**Crystals of two elements compared by minimum optical phonon frequency and transverse speed of sound**

Collected below are 11 crystals of two elements and their minimum optical phonon frequency and transverse speed of sound, each value the result of a PET-OMat-S calculation in UPET 0.3.1.

```
crystal  structure  min. optical phonon at Γ (cm⁻¹)  transverse speed of sound (km/s)
TaN        WC type                           501.37                               3.8
Mn2Al       I4/mmm                           314.24                               4.4
ZrO2      fluorite                           224.47                               4.1
MnFe2        P-3m1                           181.16                               3.0
WMo8        I4/mmm                           118.20                               3.2
InN       wurtzite                            87.54                               2.9
Zr10Ge7      P-31m                            85.33                               3.1
Mn5Sn3    P6_3/mcm                            57.83                               2.0
Si5Pb         P3m1                            47.76                               2.9
VAu7         Fm-3m                            43.91                               1.0
MoPb2       P6_222                            34.25                               1.6
```

As a rule, minimum optical phonon frequency and transverse speed of sound rise together in this table. TaN and Mn2Al go against this tendency. TaN has the higher minimum optical phonon frequency (501.37 cm⁻¹ against 314.24 cm⁻¹), yet its transverse speed of sound is lower than that of Mn2Al: 3.8 km/s compared with 4.4 km/s. Looking at minimum optical phonon frequency alone, TaN leads with 501.37 cm⁻¹, and MoPb2 trails with 34.25 cm⁻¹.